Listed below are 10 crystals of space group Cm with their formation energies. These are calculated values, obtained with r2SCAN in GPAW. The mean atomic mass in the table is not a result of the calculations. It follows directly from the formula. The calculations do not establish that all of these crystals can be made. Some of them have so far been described only on paper.

| crystal | formation energy (eV/atom) | mean atomic mass (u) |
|---|---|---|
| SiGeSn | 0.086 | 73 |
| Al2GaInSb4 | −0.254 | 91 |
| In3AsP2 | −0.381 | 80 |
| Cu2HgSnSeS3 | −0.393 | 78 |
| AlGa4SbAs4 | −0.433 | 73 |
| Zn3HgTe4 | −0.467 | 113 |
| MgZn2CdS4 | −1.107 | 49 |
| GaAlN2 | −1.113 | 31 |
| Nb2V2N5 | −1.146 | 40 |
| SiGeO4 | −2.292 | 27 |

Crystals with a higher formation energy tend, on the whole, to have a higher mean atomic mass as well. An exception can be seen in SiGeSn, whose formation energy (0.086 eV/atom) is higher than that of Zn3HgTe4 (−0.467 eV/atom), while its mean atomic mass (73 u) is lower than that of Zn3HgTe4 (113 u). In the table, SiGeSn has the highest formation energy and SiGeO4 the lowest formation energy, with values of 0.086 eV/atom and −2.292 eV/atom respectively.